Calculated minimum direct gaps for crystals of space group P-3m1 that contain oxygen

Take 10 crystals of space group P-3m1 that contain oxygen. Their minimum direct gaps were worked out with SCAN in VASP, and that is what the table shows. All crystal structures had been relaxed with r2SCAN before these calculations were run. Keep in mind that the mean atomic mass is fixed by the formula and isn't calculated.

| crystal | minimum direct gap (eV) | mean atomic mass (u) |
|---|---|---|
| SiCO4 | 2.41 | 17.35 |
| K3NaCr2O8 | 3.15 | 26.59 |
| Ba2CaTi3O9 | 2.37 | 40.16 |
| Sr4Nb2O9 | 3.48 | 45.35 |
| Ba2CaZr3O9 | 3.98 | 48.83 |
| W2MoO9 | 0.75 | 50.64 |
| Ba2CaSn3O9 | 1.97 | 54.32 |
| ZnCd2O3 | 0.54 | 56.37 |
| Ba2CaHf3O9 | 4.35 | 66.28 |
| Nb2Pb4O9 | 2.86 | 77.24 |

Sorting by mean atomic mass leaves the minimum direct gaps scattered, so for this set there is no clear link between them. Ba2CaHf3O9 comes out with the largest minimum direct gap in the table, 4.35 eV, while ZnCd2O3 has the smallest, 0.54 eV. In Ba2CaTi3O9 2.37 eV, Ba2CaZr3O9 3.98 eV, Ba2CaHf3O9 4.35 eV, one element steps down its group while the rest stay put, and each step raises the minimum direct gap.